### Minimum direct gap and electron affinity of films with (11-20) faces

This screening covered 7 films with (11-20) faces. Their minimum direct gap and electron affinity were computed with revPBE in GPAW 26.7.0 and are collected in the table. The atomic positions and cell shapes had already been relaxed with r2SCAN, not with the method used for these calculations.

\begin{tabular}{lrrrr}
\hline
crystal & crystal structure & film & minimum direct gap (eV) & electron affinity (eV) \\
\hline
GeSnTeSe(11-20) & R3m & 6.3 Å & 1.024 & 3.842 \\
MgCdS2(11-20) & R-3m & 15.2 Å & 0.989 & 4.034 \\
GaAlAs2(11-20) & R3m & 8.0 Å & 1.585 & 3.945 \\
KYS2(11-20) & R-3m & 6.1 Å & 1.867 & 2.295 \\
MgCdSeS(11-20) & P3m1 & 12.5 Å & 2.009 & 3.784 \\
CaGaGeH(11-20) & P3m1 & 4.2 Å & 1.165 & 3.341 \\
CaCN2(11-20) & R-3m & 5.6 Å & 2.777 & 1.424 \\
\hline
\end{tabular}

The largest minimum direct gap in the table, 2.777 eV, is found for CaCN2(11-20). At the other end, MgCdS2(11-20) has the smallest minimum direct gap, 0.989 eV. There is a general trend for the minimum direct gap to fall as the electron affinity rises, although it does not hold for every crystal. The rule does not hold for every pair. Although GaAlAs2(11-20) has the larger electron affinity (3.945 eV, compared with 3.842 eV for GeSnTeSe(11-20)), its minimum direct gap of 1.585 eV is larger than the 1.024 eV of GeSnTeSe(11-20). Compare GeSnTeSe(11-20) (electron affinity 3.842 eV, minimum direct gap 1.024 eV) with MgCdSeS(11-20) (electron affinity 3.784 eV, minimum direct gap 2.009 eV). The electron affinity nearly agrees, while the minimum direct gap does not.